# Table of crystals of space group P312 with lattice parameter a and band gap

Below are 8 crystals of space group P312. Their lattice parameter a and band gap were calculated with PBEsol. The program was CP2K. The mean atomic mass comes from the formula alone. No calculation was needed for it.

```
crystal    mean atomic mass (u)  a (Å)  band gap (eV)
Ta6CN2                   125.08   5.29           0.00
HfMoN2                    75.61   5.06           0.00
KPtS6I                    61.49   6.21           0.00
ScInCu2O4                 43.86   5.67           1.06
TiMoN2                    42.96   4.91           0.00
GeSnO4                    42.56   5.38           2.15
TiGeO4                    30.75   5.56           3.80
SiGeO4                    27.45   5.06           3.94
```

KPtS6I has the largest lattice parameter a, with 6.21 Å. TiMoN2 has the smallest, with 4.91 Å. There is no clear link between the lattice parameter a and the mean atomic mass in this set. Take the 3 crystals that contain nitrogen. Their lattice parameters a average 5.09 Å. The remaining crystals average 5.58 Å.